For 10 crystals that contain manganese, the net spin moment per atom and density of states near the Fermi level given below were calculated with AM05, using VASP. These calculations used structures relaxed in advance with PBE.

```
crystal,net moment per atom (μB),DOS within 0.2 eV of the Fermi level (states/eV per atom)
VMnP (P4/nmm),0.34,0.82
HfMnP (P4/nmm),0.59,0.47
MnBiSO2 (P4mm),0.80,0.15
MnGaNi2 (I4/mmm),1.03,0.52
MnInNi2 (Heusler),1.06,0.69
Mn2FeSnO6 (R3),1.20,0.75
MnZnO2 (I4_1/amd),1.24,0.08
MnNiO2 (I4_1/amd),1.49,0.67
MnCrO2 (I4_1/amd),2.12,0.33
MnPd (R-3m),2.14,0.73
```

VMnP has the highest density of states near the Fermi level in the table, 0.82 states/eV per atom. The lowest value, 0.08 states/eV per atom, belongs to MnZnO2. The net spin moment per atom does not vary in any consistent way with the density of states near the Fermi level among these crystals. The 5 crystals that contain oxygen have a mean density of states near the Fermi level of 0.40 states/eV per atom, the others a mean of 0.65 states/eV per atom.